Formation energy, volume per atom and density of crystals of space group R3 that contain oxygen

The table lists formation energy, volume per atom and density for 17 crystals of space group R3 that contain oxygen. All values were calculated at the PBE level with VASP 6.6.1.

| crystal | formation energy (eV/atom) | volume per atom (Å³) | density (g/cm³) |
|---|---|---|---|
| Sr3CaSc2Ru2O12 | -2.4879 | 12.8 | 5.1 |
| FeRuBi2O6 | -1.0644 | 12.8 | 8.7 |
| MgGeSn2O6 | -1.6612 | 12.7 | 5.6 |
| NaTi2BiO6 | -2.4382 | 12.1 | 5.8 |
| Hf2MnZnO6 | -2.6195 | 12.1 | 7.9 |
| LaYAlGaO6 | -2.9758 | 11.4 | 6.1 |
| LaAl2SbO6 | -2.6745 | 11.2 | 6.1 |
| TiCu2WO6 | -1.7878 | 10.8 | 7.0 |
| Sc3Al2Ga2InO12 | -2.6841 | 10.7 | 4.9 |
| Sc2AlGaO6 | -2.9325 | 10.6 | 4.4 |
| Ti3NiO6 | -2.5245 | 10.4 | 4.7 |
| Na3TaH6O7 | -1.6254 | 10.4 | 3.5 |
| Ti2CoNiO6 | -2.0964 | 10.3 | 5.0 |
| Sc2FeCoO6 | -2.2547 | 10.2 | 4.9 |
| Cr3NiO6 | -1.6813 | 9.8 | 5.3 |
| VAl3O6 | -2.7737 | 9.2 | 4.1 |
| Al3GaO6 | -2.7125 | 9.1 | 4.5 |

Volume per atom and density tend to rise together across the table. Sr3CaSc2Ru2O12 departs from the tendency relative to TiCu2WO6: volume per atom 12.8 Å³ against 10.8 Å³, density 5.1 g/cm³ against 7.0 g/cm³. Its density is thus lower although its volume per atom is larger.

A further exception is Sc2AlGaO6, which has the larger volume per atom (10.6 Å³ against 9.8 Å³ for Cr3NiO6), yet its density is lower than that of Cr3NiO6 (4.4 g/cm³ against 5.3 g/cm³). Density is computed as mean atomic mass (u) over volume per atom (Å³), times 1.6605 for g/cm³. Similar volume per atom does not imply similar density: FeRuBi2O6 has 12.8 Å³ and 8.7 g/cm³, MgGeSn2O6 has 12.7 Å³ and 5.6 g/cm³. Density ranges from 3.5 g/cm³ for Na3TaH6O7 to 8.7 g/cm³ for FeRuBi2O6.

Calculations like these do not establish that every listed crystal can be made. Some are known only on paper.